This table collects calculated lattice parameter a, Fermi velocity and density of states near the Fermi level for 10 crystals of space group F-43m. The calculations used optB88-vdW and were carried out in CP2K 2026.2.

```
crystal   a (Å)  mean Fermi velocity (×10⁵ m/s)  DOS within 0.2 eV of the Fermi level (states/eV per atom)
MgGaAgPt   6.46                            9.73                                                      0.335
Li2GaAu    6.24                           10.11                                                      0.305
Li2GaPd    6.11                            8.43                                                      0.369
Li2GaRh    6.01                            7.56                                                      0.339
Li2AlPt    6.06                            8.62                                                      0.342
TiAlCuW    6.21                            2.04                                                      0.882
TiAlIrW    6.21                            3.14                                                      1.077
Li2AlAg    6.34                           10.00                                                      0.327
Li2GaPt    6.08                            8.48                                                      0.346
TiAlRuW    6.21                            3.29                                                      1.153
```

At 1.153 states/eV per atom, the density of states near the Fermi level of TiAlRuW is the highest in the set. The density of states near the Fermi level of Li2GaAu, 0.305 states/eV per atom, is the lowest. Crystals with a higher density of states near the Fermi level tend to have a lower Fermi velocity, though not without exception. Compare Li2GaPt and Li2GaRh: the density of states near the Fermi level is 0.346 states/eV per atom for Li2GaPt and 0.339 states/eV per atom for Li2GaRh, so Li2GaPt has the higher density of states near the Fermi level. Its Fermi velocity is nevertheless higher, at 8.48 ×10⁵ m/s against 7.56 ×10⁵ m/s. Splitting the table, the 3 crystals that contain titanium give a mean density of states near the Fermi level of 1.037 states/eV per atom and the others a mean of 0.338 states/eV per atom.